For 13 crystals that contain nickel, mean nearest-neighbour distance, density and density of states near the Fermi level were computed with VASP at the PBE level and are collected below.

```
crystal      structure  mean nearest-neighbour distance (Å)  density (g/cm³)  DOS within 0.2 eV of the Fermi level (states/eV per atom)
NiRhMo6           Pm-3                                 2.52             10.2                                                      1.246
FeCo3Ni3Pd        P4mm                                 2.51              9.2                                                      1.159
Co2NiRh           Pmm2                                 2.52              9.8                                                      1.027
FeCo2Ni4Pt        P4mm                                 2.51             10.7                                                      0.981
Ni3Cu2AgBi2       Pmm2                                 2.63             10.6                                                      0.626
NiRuSi3           I4mm                                 2.38              6.4                                                      0.617
ZnAl3FeNi3        P4mm                                 2.48              6.5                                                      0.593
CoNi3Si2         P-3m1                                 2.33              7.4                                                      0.562
Al2NiCuRu         I4mm                                 2.48              7.0                                                      0.534
Ni3RuSn4            R3                                 2.66              9.3                                                      0.500
NiGe             P2_13                                 2.47              8.2                                                      0.426
InNi2Sn        Heusler                                 2.75              9.1                                                      0.336
ZnAl2Ni         P2_1/m                                 2.47              5.1                                                      0.319
```

In general, density and mean nearest-neighbour distance rise together in this set. Compared with InNi2Sn, FeCo2Ni4Pt has a higher density (10.7 g/cm³ versus 9.1 g/cm³) and yet a smaller mean nearest-neighbour distance (2.51 Å versus 2.75 Å). With PBE, calculated volumes tend to be slightly too large, which makes densities slightly too low.